Point defects in crystals that contain platinum: maximum shift of a host atom and density of states near the Fermi level

Below you'll find maximum shift of a host atom and density of states near the Fermi level for 8 point defects in crystals that contain platinum. These are calculated values (PBEsol, run in VASP).

```
crystal    crystal structure                                                             defect  max. shift of a host atom (Å)  DOS within 0.4 eV of the Fermi level (states/eV per atom)
CoPtSi4                 R-3m                                  Pt interstitial, cell of 25 atoms                          0.169                                                        0.2
PtSi                    Pnma                                  Pt interstitial, cell of 33 atoms                          0.386                                                        0.2
InPt5P                P4/mmm                        Pt vacancy (12-fold site), cell of 27 atoms                          0.118                                                        0.3
Pt3Pb             Cu3Au type                                       Pt vacancy, cell of 31 atoms                          0.157                                                        0.3
Al3NiPtIr               P4mm  Ni-on-Al antisite (next to 5 Al, 4 Ni and 4 Pt), cell of 24 atoms                          0.094                                                        0.4
BaPtAs                 P2_13                                As-on-Pt antisite, cell of 24 atoms                          0.172                                                        0.5
PtRu3             Cu3Au type                                Pt-on-Ru antisite, cell of 32 atoms                          0.027                                                        1.0
PtRu                 WC type                                Ru-on-Pt antisite, cell of 36 atoms                          0.035                                                        1.3
```

Broadly, the crystals with a larger maximum shift of a host atom are the ones with a lower density of states near the Fermi level, though there are exceptions. The As-on-Pt antisite in BaPtAs doesn't fit that tendency. Its maximum shift of a host atom is larger than that of the Pt vacancy in InPt5P (0.172 Å against 0.118 Å), yet its density of states near the Fermi level is higher (0.5 states/eV per atom against 0.3 states/eV per atom).